Calculations with EAM in LAMMPS gave the mean nearest-neighbour distance and surface energy listed here. The table holds 15 films with (11-20) faces that contain copper.

```
crystal,crystal structure,film,mean nearest-neighbour distance (Å),surface energy (J/m²)
AlCuAg(11-20),P3m1,7.0 Å,2.622,1.3
AlCu2Ag2(11-20),R3m,4.2 Å,2.606,1.3
Al3Cu(11-20),R-3m,8.5 Å,2.585,1.2
AlCu(11-20),R-3m,7.0 Å,2.569,1.4
CuAg(11-20),P3m1,5.5 Å,2.562,1.1
Al2NiCuPt(11-20),P3m1,4.1 Å,2.544,1.4
Al2Cu(11-20),CdI2 type,4.3 Å,2.522,1.3
CoCuPt(11-20),P3m1,6.6 Å,2.513,2.4
CoCuAg(11-20),P3m1,4.0 Å,2.506,1.5
AlCoCu(11-20),P3m1,5.3 Å,2.502,1.6
Cu2Au(11-20),CdI2 type,4.1 Å,2.501,1.7
FeCu(11-20),R-3m,6.2 Å,2.498,1.7
Co2Ni3Cu2(11-20),R3m,6.2 Å,2.473,2.0
CoCu2(11-20),CdI2 type,3.7 Å,2.473,1.9
CoNiCu(11-20),P3m1,3.7 Å,2.459,2.0
```

There is a tendency here. A higher surface energy mostly means a smaller mean nearest-neighbour distance. The tendency does not hold for CoCuPt(11-20) and FeCu(11-20). The surface energy is 2.4 J/m² for CoCuPt(11-20) and 1.7 J/m² for FeCu(11-20). The mean nearest-neighbour distance is 2.513 Å for CoCuPt(11-20) and 2.498 Å for FeCu(11-20), so larger for CoCuPt(11-20). Compare also AlCuAg(11-20) with CuAg(11-20). The surface energy is higher for AlCuAg(11-20) (1.3 J/m²) than for CuAg(11-20) (1.1 J/m²). The mean nearest-neighbour distance of AlCuAg(11-20) (2.622 Å) is nevertheless larger than that of CuAg(11-20) (2.562 Å).